Calculated values (WC, PySCF) of the effective electron mass and minimum direct gap are tabulated for 10 crystals of two elements. Relaxation of the structures had been done with PBEsol in advance. The column of mean atomic mass was obtained from the formula alone.

<table>
<tr><th>crystal</th><th>structure</th><th>electron mass (mₑ)</th><th>minimum direct gap (eV)</th><th>mean atomic mass (u)</th></tr>
<tr><td>LiF</td><td>rock salt</td><td>0.825</td><td>9.1</td><td>13</td></tr>
<tr><td>SiO2</td><td>P3_221</td><td>1.530</td><td>6.6</td><td>20</td></tr>
<tr><td>GeC</td><td>P6_3mc</td><td>0.389</td><td>3.5</td><td>42</td></tr>
<tr><td>BP</td><td>zinc blende</td><td>0.295</td><td>3.4</td><td>21</td></tr>
<tr><td>SiC</td><td>P6_3mc</td><td>0.486</td><td>3.1</td><td>20</td></tr>
<tr><td>AlAs</td><td>zinc blende</td><td>0.300</td><td>1.9</td><td>51</td></tr>
<tr><td>GaN</td><td>wurtzite</td><td>0.162</td><td>1.8</td><td>42</td></tr>
<tr><td>SnC</td><td>P6_3mc</td><td>0.329</td><td>1.8</td><td>65</td></tr>
<tr><td>CsAu</td><td>CsCl type</td><td>0.204</td><td>1.1</td><td>165</td></tr>
<tr><td>TiC</td><td>zinc blende</td><td>0.497</td><td>0.3</td><td>30</td></tr>
</table>

The effective electron mass ranges from 0.162 mₑ for GaN to 1.530 mₑ for SiO2. The effective electron mass and the mean atomic mass tend to move in opposite directions. Against the tendency, the mean atomic mass of GeC is higher than that of BP (42 u against 21 u), although GeC has the larger effective electron mass (0.389 mₑ against 0.295 mₑ). A steady fall in the effective electron mass is found down the group in SiC 0.486 mₑ, GeC 0.389 mₑ, SnC 0.329 mₑ.